I calculated the mean nearest-neighbour distance and surface energy for 6 films with (10-11) faces that contain tellurium with PET-OMAD-S, using UPET 0.3.1, and list the results below.

| crystal | crystal structure | film | mean nearest-neighbour distance (Å) | surface energy (J/m²) |
|---|---|---|---|---|
| Te(10-11) | P3_121 | 9.5 Å | 2.99 | 0.1 |
| GeSb2Te2Se2(10-11) | R-3m | 11.0 Å | 2.73 | 0.3 |
| In4Te3(10-11) | R-3m | 7.4 Å | 2.96 | 0.4 |
| SnSb2Te2S2(10-11) | R-3m | 3.5 Å | 2.66 | 0.4 |
| GeSb2Te4(10-11) | R-3m | 3.7 Å | 2.86 | 0.4 |
| Pt3Te4(10-11) | R-3m | 3.4 Å | 2.58 | 0.6 |

I see a general tendency for the surface energy to decrease as the mean nearest-neighbour distance increases. In4Te3(10-11) goes against this. Its mean nearest-neighbour distance is larger than that of GeSb2Te2Se2(10-11) (2.96 Å against 2.73 Å), yet its surface energy is higher (0.4 J/m² against 0.3 J/m²). I find the largest value of mean nearest-neighbour distance for Te(10-11), 2.99 Å, and the smallest for Pt3Te4(10-11), 2.58 Å.